### Calculated change in volume per atom, maximum gap near the Fermi level and maximum atomic spin moment of point defects in crystals that contain oxygen

We list below the change in volume per atom, maximum gap near the Fermi level and maximum atomic spin moment of 10 point defects in crystals that contain oxygen. None of these numbers is measured: all come from PBEsol calculations run in VASP.

```json
[
  {"crystal": "ZnO", "crystal structure": "wurtzite", "defect": "N-doped, cell of 36 atoms", "change in volume (%)": -0.13, "max. gap near the Fermi level (eV)": 0.54, "max. spin moment of an atom (μB)": 0.2},
  {"crystal": "CsCuO", "crystal structure": "Cmcm", "defect": "Co-doped, cell of 36 atoms", "change in volume (%)": -0.18, "max. gap near the Fermi level (eV)": 0.61, "max. spin moment of an atom (μB)": 1.7},
  {"crystal": "BaSrTi2O6", "crystal structure": "R3m", "defect": "Fe-doped, cell of 30 atoms", "change in volume (%)": -2.57, "max. gap near the Fermi level (eV)": 0.67, "max. spin moment of an atom (μB)": 1.7},
  {"crystal": "MgScGaO4", "crystal structure": "R3m", "defect": "Au-doped, cell of 28 atoms", "change in volume (%)": 2.51, "max. gap near the Fermi level (eV)": 0.97, "max. spin moment of an atom (μB)": 0.4},
  {"crystal": "LaAlO3", "crystal structure": "R-3c", "defect": "Fe-doped, cell of 40 atoms", "change in volume (%)": 0.05, "max. gap near the Fermi level (eV)": 1.17, "max. spin moment of an atom (μB)": 0.9},
  {"crystal": "SnSe2O6", "crystal structure": "P2_1/c", "defect": "4.17% N", "change in volume (%)": 0.09, "max. gap near the Fermi level (eV)": 1.93, "max. spin moment of an atom (μB)": 0.6},
  {"crystal": "HfO2", "crystal structure": "Pca2_1", "defect": "25% Nb", "change in volume (%)": -0.93, "max. gap near the Fermi level (eV)": 3.01, "max. spin moment of an atom (μB)": 0.7},
  {"crystal": "MgTiB2O6", "crystal structure": "R-3", "defect": "Sb-doped, cell of 40 atoms", "change in volume (%)": 1.50, "max. gap near the Fermi level (eV)": 3.05, "max. spin moment of an atom (μB)": 0.3},
  {"crystal": "SiO2", "crystal structure": "C2/c", "defect": "Ag-doped, cell of 24 atoms", "change in volume (%)": 0.09, "max. gap near the Fermi level (eV)": 3.97, "max. spin moment of an atom (μB)": 0.3},
  {"crystal": "ZrSiO4", "crystal structure": "F-43m", "defect": "B-doped, cell of 24 atoms", "change in volume (%)": -3.69, "max. gap near the Fermi level (eV)": 4.66, "max. spin moment of an atom (μB)": 0.2}
]
```

The change in volume per atom is largest for Au-doped MgScGaO4, at 2.51 %, and smallest for B-doped ZrSiO4, at −3.69 %. In this table, the change in volume per atom and the maximum atomic spin moment show no clear relation to each other.